# Minimum direct gaps of crystals of space group P3m1 that contain bromine

The table holds minimum direct gaps for 12 crystals of space group P3m1 that contain bromine. The values come from HSE06@PBE calculations run in GPAW. The geometries come from a prior relaxation with PBE+D3(BJ). The formula alone determines the mean atomic mass given in the table.

<table>
<tr><th>crystal</th><th>minimum direct gap (eV)</th><th>mean atomic mass (u)</th></tr>
<tr><td>Ca2BrCl3</td><td>6.53</td><td>44.40</td></tr>
<tr><td>Mg2BrCl3</td><td>5.78</td><td>39.14</td></tr>
<tr><td>Ca2I3Br</td><td>5.26</td><td>90.13</td></tr>
<tr><td>Sr2I3Br</td><td>4.91</td><td>105.97</td></tr>
<tr><td>Zn2BrCl3</td><td>4.43</td><td>52.84</td></tr>
<tr><td>MgIBr</td><td>4.18</td><td>77.04</td></tr>
<tr><td>Cd2BrCl3</td><td>4.00</td><td>68.51</td></tr>
<tr><td>Mg2IBr3</td><td>3.97</td><td>69.20</td></tr>
<tr><td>CdIBr</td><td>3.04</td><td>106.40</td></tr>
<tr><td>Pb2I3Br</td><td>2.84</td><td>145.83</td></tr>
<tr><td>ZrAsBr</td><td>2.32</td><td>82.02</td></tr>
<tr><td>Sn2I3Br</td><td>2.28</td><td>116.34</td></tr>
</table>

As a rule, a larger minimum direct gap goes with a lower mean atomic mass, though not in every case. The tendency fails for Ca2I3Br and Cd2BrCl3. Although Ca2I3Br has the larger minimum direct gap (5.26 eV against 4.00 eV), its mean atomic mass is higher (90.13 u against 68.51 u).